## Calculated maximum atomic spin moment and gap between filled and empty levels for point defects in crystals that contain oxygen

The table lists maximum atomic spin moment and gap between filled and empty levels for 12 point defects in crystals that contain oxygen, calculated with TASK in VASP 6.6.1. These calculations use structures previously relaxed with r2SCAN.

<table>
<tr><th>crystal</th><th>crystal structure</th><th>defect</th><th>max. spin moment of an atom (μB)</th><th>gap between filled and empty levels (eV)</th></tr>
<tr><td>Cu2O</td><td>Pn-3m</td><td>Cr-doped, cell of 24 atoms</td><td>4.1</td><td>0.5</td></tr>
<tr><td>Ba2LaRuO6</td><td>P-1</td><td>Se-doped, cell of 40 atoms</td><td>2.2</td><td>1.2</td></tr>
<tr><td>In2Si2O7</td><td>C2/m</td><td>25% Nb</td><td>0.8</td><td>0.0</td></tr>
<tr><td>Ta3NbO10</td><td>Cm</td><td>5% N</td><td>0.6</td><td>1.8</td></tr>
<tr><td>Sr3V2O8</td><td>R-3m</td><td>16.7% In</td><td>0.5</td><td>0.6</td></tr>
<tr><td>ZrO2</td><td>Pca2_1</td><td>12.5% Ca</td><td>0.5</td><td>0.1</td></tr>
<tr><td>SrSiO3</td><td>C2/c</td><td>B-doped, cell of 30 atoms</td><td>0.4</td><td>1.1</td></tr>
<tr><td>Li3TaO4</td><td>I-43m</td><td>Mg-doped, cell of 32 atoms</td><td>0.4</td><td>0.4</td></tr>
<tr><td>MgAl2O4</td><td>Cmcm</td><td>Na-doped, cell of 42 atoms</td><td>0.3</td><td>0.0</td></tr>
<tr><td>Sr2SnO4</td><td>Cmce</td><td>Bi-doped, cell of 28 atoms</td><td>0.2</td><td>0.5</td></tr>
<tr><td>BeO</td><td>wurtzite</td><td>H-doped, cell of 72 atoms</td><td>0.1</td><td>2.2</td></tr>
<tr><td>YTaO4</td><td>C2/c</td><td>Sr-doped, cell of 24 atoms</td><td>0.1</td><td>0.0</td></tr>
</table>

Knowing the gap between filled and empty levels of a crystal here says little about its maximum atomic spin moment.